## The surface energy and mean nearest-neighbour distance of selected films that contain copper, as calculated

For 12 films that contain copper, we report the surface energy and mean nearest-neighbour distance as obtained from calculations with PBE, run in GPAW.

| crystal | crystal structure | film | surface energy (J/m²) | mean nearest-neighbour distance (Å) |
|---|---|---|---|---|
| InCu3O2(100) | P2 | 13.7 Å | 0.4 | 1.935 |
| CoNiCuMo(100) | I-4m2 | 3.6 Å | 2.0 | 2.369 |
| CrCuAsBr(11-20) | R3m | 3.7 Å | 0.1 | 2.428 |
| Ni2Cu5(100) | C2/m | 4.0 Å | 1.9 | 2.436 |
| Ni2Cu3(001) | C2/m | 12.1 Å | 2.3 | 2.471 |
| CoCu2(001) | I4/mmm | 5.6 Å | 1.5 | 2.497 |
| AlCu(11-20) | WC type | 7.0 Å | 1.1 | 2.508 |
| Cu3Pt(111) | Cu3Au type | 4.3 Å | 1.4 | 2.578 |
| CuSn(10-10) | NiAs type | 10.9 Å | 0.7 | 2.605 |
| Cu3Au(111) | Cu3Au type | 4.4 Å | 1.1 | 2.632 |
| Cu3Sn(100) | Pmmn | 8.7 Å | 0.9 | 2.643 |
| MgCuAs(001) | P4/nmm | 6.3 Å | 0.6 | 2.686 |

In this table, the surface energy and the mean nearest-neighbour distance show no clear relation to each other.